## Computed elastic constant C44, elastic constant C13 and longitudinal speed of sound across crystals of space group P3m1

The table below lists the elastic constant C44, elastic constant C13 and longitudinal speed of sound of 15 crystals of space group P3m1, all calculated with SevenNet-0 in SevenNet.

<table>
<tr><th>crystal</th><th>C44 (GPa)</th><th>C13 (GPa)</th><th>longitudinal speed of sound (km/s)</th></tr>
<tr><td>KTlSnF6</td><td>8</td><td>15.8</td><td>2.66</td></tr>
<tr><td>Al3AsN2</td><td>30</td><td>91.3</td><td>6.85</td></tr>
<tr><td>YAlO3</td><td>30</td><td>27.6</td><td>4.99</td></tr>
<tr><td>AlGaBAs3</td><td>30</td><td>45.7</td><td>5.00</td></tr>
<tr><td>MnCd2NiS4</td><td>9</td><td>36.3</td><td>3.95</td></tr>
<tr><td>MgNiO2</td><td>69</td><td>101.9</td><td>7.07</td></tr>
<tr><td>Cd2TeS</td><td>9</td><td>29.2</td><td>3.19</td></tr>
<tr><td>ZrSi2C3</td><td>24</td><td>116.4</td><td>8.07</td></tr>
<tr><td>Co3NiPt</td><td>43</td><td>118.2</td><td>4.46</td></tr>
<tr><td>RhIr2Mo</td><td>55</td><td>228.5</td><td>4.72</td></tr>
<tr><td>Zn6TeSe5</td><td>17</td><td>34.7</td><td>3.96</td></tr>
<tr><td>CuAgCl2</td><td>5</td><td>39.3</td><td>3.45</td></tr>
<tr><td>EuSnAsN</td><td>5</td><td>57.5</td><td>3.04</td></tr>
<tr><td>CuAg2Sn</td><td>13</td><td>68.9</td><td>3.32</td></tr>
<tr><td>NbW2CN2</td><td>51</td><td>133.7</td><td>5.80</td></tr>
</table>

Where the elastic constant C44 is higher, the longitudinal speed of sound is mostly higher too. The tendency has exceptions, among them RhIr2Mo and ZrSi2C3. Although the elastic constant C44 of RhIr2Mo is higher, at 55 GPa against 24 GPa, its longitudinal speed of sound is lower: 4.72 km/s against 8.07 km/s. On average, the longitudinal speed of sound comes to 3.01 km/s for the 3 crystals that contain tin, and to 5.13 km/s for the rest.